**Crystals that contain sulfur, calculated formation energy and effective hole mass**

Below are formation energy and effective hole mass of 11 crystals that contain sulfur, all computed with LDA in CP2K.

```
crystal,formation energy (eV/atom),hole mass (mₑ)
Zn5Te2Se2S (Imm2),-0.60,0.2
MgZn2CdSe3S (Cm),-0.81,0.3
Na2In3AgS6 (C2/m),-0.85,0.4
Mg2AlAgS4 (I-42m),-1.16,1.6
Ti3Si4SnS16 (I-4m2),-0.82,1.0
GaInSeS (Pmn2_1),-0.56,0.4
Ga4TeSe2S (Cm),-0.53,0.2
Al2Ag2Se3S (C2),-0.66,0.4
Bi4Te3S3 (Cm),-0.27,0.3
Mg7HgSe2S6 (Cm),-1.22,0.6
Al2SeS (P6_3mc),-0.84,0.5
```

Of all entries, Bi4Te3S3 has the highest formation energy (−0.27 eV/atom) and Mg7HgSe2S6 the lowest (−1.22 eV/atom). By and large, the crystals with the higher formation energy are those with the smaller effective hole mass. Against this tendency, the formation energy of GaInSeS exceeds that of MgZn2CdSe3S (−0.56 eV/atom against −0.81 eV/atom), while its effective hole mass is larger: 0.4 mₑ against 0.3 mₑ. For the 3 crystals that contain magnesium, the mean formation energy comes to −1.06 eV/atom. The remaining crystals give −0.64 eV/atom. Such calculations say nothing about whether every one of these crystals can be made, and some have been described only on paper.